Table of formation energy, volume per atom and net spin moment per atom, crystals that contain manganese

For 9 crystals that contain manganese, the formation energy, volume per atom and net spin moment per atom were calculated with PBE+U using VASP. The results are collected in the following table. The mean atomic mass listed in the table is not a calculated result. It follows directly from the chemical formula.

```json
[
  {"crystal": "KMnPtF5", "structure": "Imma", "formation energy (eV/atom)": -2.399, "volume per atom (Å³)": 16.55, "mean atomic mass (u)": 48, "net moment per atom (μB)": 0.00},
  {"crystal": "MnSb2O5", "structure": "Cmc2_1", "formation energy (eV/atom)": -1.687, "volume per atom (Å³)": 13.71, "mean atomic mass (u)": 47, "net moment per atom (μB)": 0.00},
  {"crystal": "Mn3FeGe2O8", "structure": "Imma", "formation energy (eV/atom)": -2.030, "volume per atom (Å³)": 11.73, "mean atomic mass (u)": 35, "net moment per atom (μB)": 0.07},
  {"crystal": "SrMn4CrO7", "structure": "Cmc2_1", "formation energy (eV/atom)": -2.115, "volume per atom (Å³)": 13.46, "mean atomic mass (u)": 36, "net moment per atom (μB)": 0.17},
  {"crystal": "BaGdMn2O5", "structure": "P4/mmm", "formation energy (eV/atom)": -2.780, "volume per atom (Å³)": 13.87, "mean atomic mass (u)": 54, "net moment per atom (μB)": 0.22},
  {"crystal": "Cs4MnSn2O7", "structure": "P-1", "formation energy (eV/atom)": -1.834, "volume per atom (Å³)": 26.18, "mean atomic mass (u)": 67, "net moment per atom (μB)": 0.36},
  {"crystal": "NaLuMn2O6", "structure": "Pmn2_1", "formation energy (eV/atom)": -2.407, "volume per atom (Å³)": 10.38, "mean atomic mass (u)": 40, "net moment per atom (μB)": 0.60},
  {"crystal": "Li2Mn3RhO8", "structure": "R-3m", "formation energy (eV/atom)": -1.925, "volume per atom (Å³)": 10.62, "mean atomic mass (u)": 29, "net moment per atom (μB)": 0.71},
  {"crystal": "Mn4O3F5", "structure": "Imm2", "formation energy (eV/atom)": -2.490, "volume per atom (Å³)": 12.10, "mean atomic mass (u)": 30, "net moment per atom (μB)": 1.42}
]
```

Of the crystals in the table, Cs4MnSn2O7 has the largest volume per atom (26.18 Å³) and NaLuMn2O6 the smallest (10.38 Å³). Crystals with a higher mean atomic mass tend to have a larger volume per atom as well. Comparing NaLuMn2O6 with Mn4O3F5 gives a counterexample. The mean atomic mass is higher for NaLuMn2O6 (40 u against 30 u), while the volume per atom is smaller (10.38 Å³ against 12.10 Å³).